**Density of states near the Fermi level, substitution energy, change in volume per atom and distance to the site's neighbours across tungsten-doped crystals that contain carbon**

For 8 tungsten-doped crystals that contain carbon we calculated the density of states near the Fermi level, substitution energy, change in volume per atom and distance to the site's neighbours with PBEsol in GPAW, and the results are gathered in the table below.

| crystal | crystal structure | defect | DOS within 0.4 eV of the Fermi level (states/eV per atom) | substitution energy (eV) | change in volume (%) | mean distance to neighbours (Å) |
|---|---|---|---|---|---|---|
| SrScB4C4 | P4/m | W-doped, cell of 40 atoms | 0.071 | 4.6 | -2.2 | 2.62 |
| ZrHfCN | R3m | W-doped, cell of 28 atoms | 0.240 | 2.8 | -1.4 | 2.26 |
| HfTaC2 | R-3m | W-doped, cell of 28 atoms | 0.279 | 1.5 | -0.6 | 2.21 |
| ScTaC2 | R-3m | W-doped, cell of 28 atoms | 0.174 | 1.0 | -0.8 | 2.18 |
| MoC | WC type | W-doped, cell of 36 atoms | 0.221 | 0.0 | 0.1 | 2.18 |
| TiTaC2 | R-3m | W-doped, cell of 28 atoms | 0.303 | 1.9 | 0.0 | 2.17 |
| Zr2SeC | R-3m | W-doped, cell of 28 atoms | 0.351 | 2.6 | -1.2 | 2.13 |
| TaNbC2 | P-6m2 | W-doped, cell of 32 atoms | 0.400 | 1.2 | -0.5 | 2.12 |

The density of states near the Fermi level and the distance to the site's neighbours broadly move in opposite directions here, with a higher density of states near the Fermi level typically paired with a smaller distance to the site's neighbours. One exception to this is W-doped ZrHfCN, which has a higher density of states near the Fermi level than W-doped ScTaC2 (0.240 states/eV per atom against 0.174 states/eV per atom), yet its distance to the site's neighbours of 2.26 Å is larger than the 2.18 Å of W-doped ScTaC2. W-doped SrScB4C4 shows the largest distance to the site's neighbours in this set, 2.62 Å, and W-doped TaNbC2 the smallest, 2.12 Å. All defects here are neutral, and the energies are given for atoms exchanged with the pure elements.